Survey of effective hole mass, formation energy and minimum direct gap in crystals that contain arsenic

Here are 14 crystals that contain arsenic with their effective hole mass, formation energy and minimum direct gap. Every value was computed with TPSS, and the runs were done in VASP 6.6.1.

| crystal | structure | hole mass (mₑ) | formation energy (eV/atom) | minimum direct gap (eV) |
|---|---|---|---|---|
| Sb2As2Te5Se | Pm | 0.115 | -0.064 | 0.38 |
| AlGa2SbAs2 | I-4m2 | 0.084 | -0.292 | 0.36 |
| GaAs | zinc blende | 0.067 | -0.340 | 0.43 |
| Al2Ga3InAs6 | P3m1 | 0.149 | -0.341 | 0.34 |
| MgSnAsP | I2_12_12_1 | 0.225 | -0.360 | 1.00 |
| Al4SbAs3 | P-43m | 0.218 | -0.371 | 0.83 |
| AlGa2As2P | I-4m2 | 0.182 | -0.407 | 1.38 |
| Al2InAsP2 | P3m1 | 0.272 | -0.426 | 1.75 |
| AlAs | zinc blende | 0.250 | -0.492 | 2.17 |
| Al4As3P | Pm | 0.334 | -0.522 | 1.84 |
| Al3As2P | P3m1 | 0.289 | -0.536 | 2.38 |
| CaSiAs2 | I-42d | 0.268 | -0.618 | 1.39 |
| CsRbAgAsCl6 | F-43m | 0.419 | -1.199 | 2.41 |
| Cs3SbAsBr9 | P3m1 | 1.476 | -1.243 | 2.22 |

As a rule, though not without exceptions, a crystal with a larger minimum direct gap in this table has a lower formation energy. Compare AlAs with CaSiAs2: the minimum direct gap is larger for AlAs (2.17 eV against 1.39 eV), while the formation energy is higher (-0.492 eV/atom against -0.618 eV/atom). Take Al3As2P and CsRbAgAsCl6. Their minimum direct gap is almost the same, 2.38 eV and 2.41 eV, but the formation energy comes out clearly different, -0.536 eV/atom and -1.199 eV/atom.